## Table: volume per atom, elastic constant C12 and Poisson's ratio of crystals that contain zinc

The table below gives the volume per atom, elastic constant C12 and Poisson's ratio of 9 crystals that contain zinc, all calculated with PET-OMat-S in UPET.

| crystal | structure | volume per atom (Å³) | C12 (GPa) | Poisson's ratio |
|---|---|---|---|---|
| ZnRhIrGe | F-43m | 14.09 | 171.0 | 0.3896 |
| ZnNi2Cu | Heusler | 11.59 | 154.4 | 0.3614 |
| ZnWPb2O6 | Fm-3m | 13.35 | 116.8 | 0.3636 |
| Ti2ZnPd | P4mm | 15.68 | 108.8 | 0.3150 |
| Zn2BeSeS2 | P3m1 | 19.36 | 44.4 | 0.2837 |
| MgZn2Cd3S6 | P3m1 | 23.61 | 44.0 | 0.3349 |
| Zn3Cd3TeS5 | P3m1 | 24.49 | 41.0 | 0.3448 |
| ZnSnAs2 | I-42d | 26.34 | 39.2 | 0.2699 |
| K6ZnTe4 | P6_3mc | 40.26 | 11.7 | 0.3005 |

In most cases a larger volume per atom goes with a lower elastic constant C12, although there are exceptions. The trend breaks down for ZnRhIrGe and ZnNi2Cu. Although ZnRhIrGe has the larger volume per atom of the two (14.09 Å³ and 11.59 Å³), its elastic constant C12 is higher than that of ZnNi2Cu (171.0 GPa and 154.4 GPa). Of all the crystals here, ZnRhIrGe has the highest elastic constant C12 (171.0 GPa) and K6ZnTe4 the lowest (11.7 GPa).